# Calculated lattice parameter c, lattice parameter b and net spin moment per atom for crystals of space group Immm that contain gallium

The table below lists the lattice parameter c, lattice parameter b and net spin moment per atom of 11 crystals of space group Immm that contain gallium, all calculated with PBE+U in VASP 6.6.1.

```
crystal        c (Å)   b (Å)  net moment per atom (μB)
Gd3ZnGa8Ag2   13.128   9.523                      1.55
Gd3Ga8Au3     12.858   9.732                      1.54
Gd3Ga8IrRu2   12.606   9.793                      1.54
Gd3Ga9Pt2     12.400  10.128                      1.55
Gd3Ga8Pt3     12.365   9.998                      1.53
Gd3Ga5Ni2Ge4  11.985  10.498                      1.53
Gd6GaPt2      10.591   9.735                      4.97
EuAl4Ga2Pt6    9.474   8.454                      0.54
EuGa6Fe2Pt4    9.054   8.556                      0.00
GdCr6Ga6       8.762   8.695                      0.52
GdAl4Ga2Fe6    8.692   8.543                      0.25
```

Sorted from the largest net spin moment per atom to the smallest net spin moment per atom, the list starts with Gd6GaPt2 at 4.97 μB and ends with EuGa6Fe2Pt4 at 0.00 μB. Crystals with a larger net spin moment per atom tend to have a larger lattice parameter c as well, though this is not a strict rule. Compare Gd6GaPt2 with Gd3Ga8Au3. Although Gd6GaPt2 has a larger net spin moment per atom (4.97 μB versus 1.54 μB), its lattice parameter c is smaller (10.591 Å versus 12.858 Å).